For 9 crystals of two elements I calculated the effective electron mass and volume per atom with PBE+D3(BJ) in VASP. The results are in the table that follows.

| crystal | electron mass (mₑ) | volume per atom (Å³) |
|---|---|---|
| HgO (P3_121) | 1.89 | 16.935 |
| WSe3 (P4/ncc) | 0.33 | 27.897 |
| Se2S (C2) | 0.20 | 23.889 |
| InSe (C2/m) | 0.20 | 25.909 |
| SnO2 (P6_222) | 0.36 | 22.855 |
| SnO2 (CdI2 type) | 0.28 | 13.676 |
| SnS2 (P6_3mc) | 0.36 | 22.572 |
| TiBr4 (C2/c) | 3.58 | 29.046 |
| PdBr2 (C2/c) | 0.59 | 26.785 |

I find the largest volume per atom for TiBr4, 29.046 Å³, and the smallest volume per atom for SnO2 (CdI2 type), 13.676 Å³. Comparing volume per atom with effective electron mass across these crystals gives no recognisable trend.